A table of 7 crystals of space group P-3m1 is given below, with the volume per atom, elastic constant C44 and elastic constant C11 of each. These quantities were computed with PET-OMat-S, and UPET was used for the calculations.

```
crystal     volume per atom (Å³)  C44 (GPa)  C11 (GPa)
ZrTaC2                    12.075      198.9      490.0
RuMo5N6                   10.006      239.2      473.8
LaAl2N3                   11.384       72.5      228.0
Cr4Sn2CN                  12.967       45.5      186.3
PdPtTe4                   25.753       23.1      123.8
LiAg2                     16.886       16.1       98.1
SnPb2Te2Se                32.775       34.3       66.7
```

The largest volume per atom in the table is found for SnPb2Te2Se (32.775 Å³), and the smallest volume per atom for RuMo5N6 (10.006 Å³). When the crystals are compared in pairs, the one with the larger volume per atom usually has the lower elastic constant C11. Not all crystals follow the trend, as ZrTaC2 and RuMo5N6 show. The volume per atom is larger for ZrTaC2 (12.075 Å³ versus 10.006 Å³), but the elastic constant C11 of ZrTaC2, 490.0 GPa, is higher than that of RuMo5N6, 473.8 GPa. If only the 3 crystals that contain nitrogen are considered, a mean volume per atom of 11.452 Å³ is obtained, compared with 21.872 Å³ for the remaining crystals.